The table below lists the density, mean nearest-neighbour distance, minimum direct gap and effective electron mass of 6 crystals of space group P6_3mc, all calculated with PBEsol in CP2K.

| crystal | density (g/cm³) | mean nearest-neighbour distance (Å) | minimum direct gap (eV) | electron mass (mₑ) |
|---|---|---|---|---|
| CdPbSe2 | 6.5 | 2.719 | 1.08 | 0.25 |
| RbCdBr3 | 4.3 | 2.988 | 2.61 | 0.29 |
| Ca2GeO4 | 3.4 | 1.868 | 2.69 | 0.41 |
| ZrSi2C3 | 4.2 | 1.940 | 0.58 | 0.46 |
| HfSi2C3 | 6.2 | 1.934 | 0.94 | 0.61 |
| TiSi2C3 | 3.5 | 1.914 | 1.09 | 0.89 |

The density is highest for CdPbSe2, at 6.5 g/cm³, and lowest for Ca2GeO4, at 3.4 g/cm³. There is a general tendency for the density to be higher in crystals whose mean nearest-neighbour distance is larger. RbCdBr3 and CdPbSe2 go against this: RbCdBr3 has the larger mean nearest-neighbour distance of the two (2.988 Å against 2.719 Å), yet its density is lower (4.3 g/cm³ against 6.5 g/cm³). ZrSi2C3 and HfSi2C3 nearly match in mean nearest-neighbour distance, at 1.940 Å and 1.934 Å, but not in density, where they give 4.2 g/cm³ and 6.2 g/cm³. Going down the group in the series TiSi2C3 3.5 g/cm³, ZrSi2C3 4.2 g/cm³, HfSi2C3 6.2 g/cm³, the density rises at each step.